Listed here are 16 films that contain titanium with their work function and density of states near the Fermi level, calculated at the PW91 level using GPAW. The crystal structures were relaxed beforehand with a different method, PBE.

```
crystal          crystal structure                     film  work function (eV)  DOS within 0.2 eV of the Fermi level (states/eV per atom)
TiH2(111)                 fluorite                   10.2 Å               4.189                                                       0.75
TiTaSi4(001)                     –   9 Å, Ta at the surface               4.196                                                       0.71
TiGe2(100)                    Fddd                    3.8 Å               4.126                                                       0.69
Ti2TaSi3(010)                    –  13 Å, Ta at the surface               3.930                                                       0.68
TiSi(010)                        –  13 Å, Ti at the surface               3.580                                                       0.67
TiAl2(100)                    Cmmm                   11.8 Å               4.226                                                       0.64
ZrTiSi4(001)                     –   9 Å, Zr at the surface               3.462                                                       0.62
HfTiSi4(110)                  F222                    8.5 Å               4.127                                                       0.61
ZrTiSi2(010)                Pmn2_1                    6.8 Å               2.777                                                       0.57
TiMoC2(001)                      –   9 Å, Mo at the surface               3.925                                                       0.55
Ti3GeO2(10-10)                   –  10 Å, Ge at the surface               4.448                                                       0.52
HfTiSi2Ge2(100)                 C2                    8.8 Å               4.106                                                       0.50
TiIrO4(010)                   Cmmm                   13.0 Å               6.146                                                       0.49
TiN(001)                 rock salt                   10.6 Å               2.959                                                       0.44
Ti3CoO2(10-10)                   –  10 Å, Co at the surface               3.735                                                       0.40
HfTiC2(001)                      –   9 Å, Hf at the surface               3.915                                                       0.19
```

Of the crystals in the table, TiIrO4(010) has the largest work function (6.146 eV) and ZrTiSi2(010) the smallest (2.777 eV). The density of states near the Fermi level does not follow the work function in any evident way here. With a work function of 3.930 eV, Ti2TaSi3(010) is close to HfTiC2(001) at 3.915 eV. Their densities of states near the Fermi level, 0.68 states/eV per atom and 0.19 states/eV per atom, are clearly different. Of the crystals in the table, 3 contain oxygen. Their mean work function is 4.776 eV, compared with 3.809 eV for the remaining ones.